For 15 crystals of space group Cmmm that contain sulfur, the formation energy and volume per atom were calculated with PBEsol, using GPAW. The results are gathered in the table below. The column with the mean atomic mass is not calculated. Its values follow from the formula of each crystal.

```
crystal     mean atomic mass (u)  formation energy (eV/atom)  volume per atom (Å³)
Pb4TeSeS2                 137.44                       -0.46                28.232
SnPb7Se4S4                125.83                       -0.52                26.735
CsRbPt3S4                 103.54                       -0.76                25.604
Cd4TeSeS2                  90.04                       -0.40                22.126
HfTi2Pb3S9                 78.96                       -0.88                22.395
RuPbS4                     72.75                       -0.01                21.389
HfSnS4                     70.91                       -0.89                22.560
ZnCd3S4                    66.36                       -0.54                18.866
W2S3O3                     63.98                       -1.09                18.680
W2MoS9                     62.68                       -0.07                27.295
InSbS4                     60.80                       -0.14                23.296
NaLiTa2S6                  58.42                       -0.95                19.710
RhMoS2O2                   49.16                       -0.86                13.994
AlAsS4                     38.36                       -0.25                18.977
VAlS4                      34.36                       -0.75                17.824
```

- The volume per atom of Pb4TeSeS2, 28.232 Å³, is the largest in the table, while that of RhMoS2O2, 13.994 Å³, is the smallest.
- Crystals with a larger volume per atom tend to have a higher mean atomic mass as well.
- We should not read too much into this tendency. For W2MoS9 the volume per atom is 27.295 Å³ and for Cd4TeSeS2 it is 22.126 Å³, so W2MoS9 has the larger volume per atom. Its mean atomic mass, however, is lower, at 62.68 u against 90.04 u.
- Likewise, InSbS4 has a larger volume per atom than RuPbS4 (23.296 Å³ and 21.389 Å³), and still its mean atomic mass is lower, at 60.80 u for InSbS4 and 72.75 u for RuPbS4.